Calculated density, mean nearest-neighbour distance and band gap for crystals of 5 elements

Here I have collected density, mean nearest-neighbour distance and band gap for 12 crystals of 5 elements. All values were calculated with PBEsol, using Quantum ESPRESSO 7.5.

```
crystal	structure	density (g/cm³)	mean nearest-neighbour distance (Å)	band gap (eV)
Cs2AgBiIBr5	I4mm	5.1	3.021	0.960
CaYScTe2Se2	P2/m	4.9	2.787	0.463
Ag3AuHg4Te4I4	Pm	7.4	2.725	0.828
AlGa2InBi2As2	Pm	6.2	2.556	0.000
Sr2CaMgCu4P4	C2/m	4.7	2.526	0.000
ZnAlInTe2S2	C2	4.7	2.415	0.894
Rb2Ti2Cu2P3N	Fmm2	3.7	2.326	0.520
Mg2Sc2GaInC4	I-42m	4.1	2.222	0.371
KCaHfNbO6	F-43m	5.7	2.155	2.497
Al3Ga3As2PN3	P31m	4.4	2.051	0.000
Zr2HfTiS2O6	C2	4.8	2.019	1.325
ZrHfW2N4O4	P1	9.7	1.979	0.879
```

Band gap and mean nearest-neighbour distance do not appear to be connected in any clear way here. Cs2AgBiIBr5 has the largest mean nearest-neighbour distance here, at 3.021 Å, and ZrHfW2N4O4 the smallest, at 1.979 Å.